**Change in volume per atom and distance to the site's neighbours of point defects in crystals that contain carbon**

Table 1 lists the change in volume per atom and distance to the site's neighbours of 6 point defects in crystals that contain carbon, calculated at the MACE-MPA-0 level with MACE.

| crystal | crystal structure | defect | change in volume (%) | mean distance to neighbours (Å) |
|---|---|---|---|---|
| Si4GeC3 | P-43m | 12.5% Al | 0.9 | 2.0962 |
| CrMoC2 | P6_3/mmc | Nb-doped, cell of 32 atoms | 2.2 | 2.1959 |
| Na2PdC2 | P-3m1 | 16.7% B, −1.2% biaxial strain in the (0001) plane | 0.8 | 1.3962 |
| Nb2AlC | P6_3/mmc | 25% B | 0.7 | 2.2394 |
| Zr3Ta2C5 | R-3m | 20% N | -1.7 | 2.3219 |
| Mg2C | antifluorite | Co-doped, cell of 48 atoms | -0.6 | 2.2717 |

The change in volume per atom ranges from -1.7 % for Zr3Ta2C5 with 20% N to 2.2 % for Nb-doped CrMoC2. Crystals with a larger change in volume per atom tend to have a smaller distance to the site's neighbours. Exceptions do occur. Nb-doped CrMoC2 has a larger change in volume per atom than Na2PdC2 with 16.7% B (2.2 % against 0.8 %), yet its distance to the site's neighbours is larger (2.1959 Å against 1.3962 Å).